For 7 point defects in crystals that contain arsenic, maximum shift of a host atom and outward shift of the neighbours were calculated with PBE in VASP, and the table gives the results.

| crystal | crystal structure | defect | max. shift of a host atom (Å) | mean outward shift of neighbours (Å) |
|---|---|---|---|---|
| Al5As2PN2 | R3m | Al vacancy (site 5 of 5), cell of 29 atoms | 0.34 | −0.32 |
| In4AsN3 | P-43m | As-on-In antisite, cell of 32 atoms | 0.34 | −0.29 |
| Al2GaAsP2 | P3m1 | Ga vacancy, cell of 23 atoms | 0.20 | −0.17 |
| NiAs2 | Pa-3 | Ni-on-As antisite, cell of 24 atoms | 0.69 | −0.11 |
| In2SbAs | P-4m2 | In-on-Sb antisite, cell of 32 atoms | 0.11 | −0.02 |
| In2AsP | R3m | As-on-P antisite, cell of 28 atoms | 0.07 | 0.07 |
| Al3InAs4 | P-4m2 | Al-on-As antisite (next to 2 Al and 2 In), cell of 32 atoms | 0.13 | 0.07 |

The Ni-on-As antisite in NiAs2 has the largest maximum shift of a host atom in the table, 0.69 Å. The smallest belongs to the As-on-P antisite in In2AsP, with 0.07 Å. Where the maximum shift of a host atom is larger, the outward shift of the neighbours is mostly smaller. The tendency fails for the Ni-on-As antisite in NiAs2 and the Al vacancy in Al5As2PN2: maximum shift of a host atom 0.69 Å against 0.34 Å, outward shift of the neighbours −0.11 Å against −0.32 Å. The crystal with the larger maximum shift of a host atom, the Ni-on-As antisite in NiAs2, has the larger outward shift of the neighbours.